# Formation energy and band gap calculated for crystals that contain oxygen

We consider 10 crystals that contain oxygen. Their formation energy and band gap were calculated at the PBEsol level with the unnamed code and are listed in the table. The column for the mean atomic mass is derived from the formula rather than from the calculations. Measured band gaps are usually larger than those calculated with PBEsol.

```
crystal     structure  mean atomic mass (u)  formation energy (eV/atom)  band gap (eV)
HfIn2PbO4       P-3m1                    85                      −1.596            0.0
ZnCu3O4          Cmmm                    40                      −0.651            0.0
NaBiO3           R-3c                    56                      −1.147            0.5
Cd4SiSnO8       F-43m                    52                      −1.505            0.6
Al2Cd3SnO8         Cm                    46                      −1.862            0.9
ZrTiO4           Pmma                    34                      −3.280            2.1
ZrSnO4             Pc                    46                      −2.591            3.0
TiSiSn2O8        P3m1                    37                      −2.066            3.0
Si3GeO8          Pmm2                    24                      −2.502            3.9
ScTaO4         Pmn2_1                    48                      −3.140            4.1
```

The formation energy and the band gap broadly move in opposite directions: a higher formation energy usually goes with a smaller band gap. Compared with ZrTiO4, Si3GeO8 has a higher formation energy (−2.502 eV/atom versus −3.280 eV/atom) but a band gap that is larger (3.9 eV versus 2.1 eV), contrary to the general tendency. Among these crystals, ZnCu3O4 has the highest formation energy, −0.651 eV/atom, and ZrTiO4 the lowest, −3.280 eV/atom.